Mean nearest-neighbour distance and surface energy for a set of films with (0001) faces

For 19 films with (0001) faces, the mean nearest-neighbour distance and surface energy below were computed with MACE-MPA-0 using MACE.

```
crystal,crystal structure,film,mean nearest-neighbour distance (Å),surface energy (J/m²)
InCu3O2(0001),R-3m,13.0 Å,1.943,0.061
Sc2O3(0001),P-3m1,16.6 Å,2.123,0.515
Sr3MnN3(0001),P6_3/m,13.0 Å,2.125,0.532
TiZnO3(0001),R-3,9.2 Å,1.907,0.633
Al(0001),P6_3/mmc,16.4 Å,2.843,0.750
Mg3Au(0001),P6_3/mmc,4.3 Å,2.803,0.758
MgO(0001),P6_3/mmc,12.7 Å,2.018,0.762
Ga3Pt2(0001),P-3m1,10.4 Å,2.600,0.919
Mn3Sn(0001),P6_3/mmc,6.5 Å,2.670,1.217
Sn3N4(0001),P6_3/m,8.6 Å,2.032,1.287
Pt2Si3(0001),P6_3/mmc,6.0 Å,2.428,1.377
TaGe2(0001),P6_222,9.0 Å,2.671,1.478
Ti(0001),hcp,4.6 Å,2.706,1.772
CoNi3(0001),P6_3/mmc,4.0 Å,2.410,1.873
NbSi2(0001),P6_222,6.6 Å,2.598,1.926
SiO2(0001),P3_121,10.9 Å,1.604,2.201
Fe2Ni(0001),P-3m1,12.3 Å,2.396,2.571
Ru(0001),hcp,17.2 Å,2.636,2.679
WMo2(0001),CdI2 type,5.4 Å,2.542,3.240
```

In this table, mean nearest-neighbour distance and surface energy show no clear relation.